The table covers 12 crystals of space group R3m that contain selenium. Their band gaps were not measured but calculated, using PBEsol as implemented in FLEUR. Before these calculations, all structures were relaxed with PBE. Mean atomic masses were taken from the formulas, not from the calculations.

| crystal | band gap (eV) | mean atomic mass (u) |
|---|---|---|
| Hg2TeSe | 0.000 | 151.9 |
| CdHgTeSe | 0.000 | 129.9 |
| Hg5Se2S3 | 0.000 | 125.7 |
| ZnHgTeSe | 0.000 | 118.1 |
| MgHgTeSe | 0.000 | 107.9 |
| ZnCdTeSe | 0.519 | 96.1 |
| Zn2TeSe | 0.387 | 84.3 |
| ZnCdSe2 | 0.492 | 83.9 |
| Cd5Se2S3 | 0.512 | 81.6 |
| CrAgSe2 | 0.274 | 79.5 |
| CrAgSeS | 0.457 | 67.7 |
| Zn2SeS | 1.228 | 60.4 |

Averaged over the 5 crystals that contain mercury, the band gap was 0.000 eV. For the remaining crystals the mean was 0.553 eV. In most pairs of crystals, the one with the higher mean atomic mass had the smaller band gap. ZnCdTeSe and CrAgSe2 did not fit this. The mean atomic mass of ZnCdTeSe was higher (96.1 u against 79.5 u), but its band gap, 0.519 eV, was larger than the 0.274 eV of CrAgSe2.